The table lists the density, mean nearest-neighbour distance and minimum optical phonon frequency of 10 crystals that contain vanadium, calculated with PET-MAD-S 1.6 in UPET. The mean atomic mass follows from the formula alone and does not come from the calculations.

| crystal | density (g/cm³) | mean atomic mass (u) | mean nearest-neighbour distance (Å) | min. optical phonon at Γ (cm⁻¹) |
|---|---|---|---|---|
| VW2CN2 (Cm) | 12.97 | 76.44 | 2.13 | 164.03 |
| HfTiV2Si4 (Pmmm) | 6.41 | 55.07 | 2.55 | -69.66 |
| V4C3 (Cmmm) | 5.78 | 34.26 | 2.01 | 162.69 |
| Hf2VCN2 (P3m1) | 11.35 | 74.66 | 2.18 | 97.69 |
| Ta4VCN4 (Cm) | 13.29 | 84.28 | 2.17 | 148.17 |
| Nb2VCN2 (C2) | 7.37 | 46.13 | 2.17 | 276.54 |
| TaVSe5 (C2/m) | 4.70 | 89.54 | 2.36 | -37.48 |
| V2H (C222) | 5.85 | 34.30 | 1.77 | 191.52 |
| Ta2VCN2 (Amm2) | 11.31 | 75.48 | 2.01 | 178.69 |
| Na2V3TeS6 (P-62m) | 3.81 | 43.23 | 2.45 | 47.69 |

Nb2VCN2 shows the highest minimum optical phonon frequency, 276.54 cm⁻¹. At the other end, HfTiV2Si4 has the lowest minimum optical phonon frequency, -69.66 cm⁻¹. A higher minimum optical phonon frequency generally goes with a smaller mean nearest-neighbour distance, although not in every case. Nb2VCN2 and V4C3 run against this tendency. Nb2VCN2 has the higher minimum optical phonon frequency of the two (276.54 cm⁻¹ against 162.69 cm⁻¹), yet its mean nearest-neighbour distance is larger (2.17 Å against 2.01 Å). The 6 crystals that contain carbon have a mean minimum optical phonon frequency of 171.30 cm⁻¹, compared with 33.02 cm⁻¹ for the others. Negative entries in the table denote imaginary phonon frequencies. An imaginary frequency shows that the structure is not stable in this form. These calculations do not establish that every crystal considered here can be made. Some are known only on paper.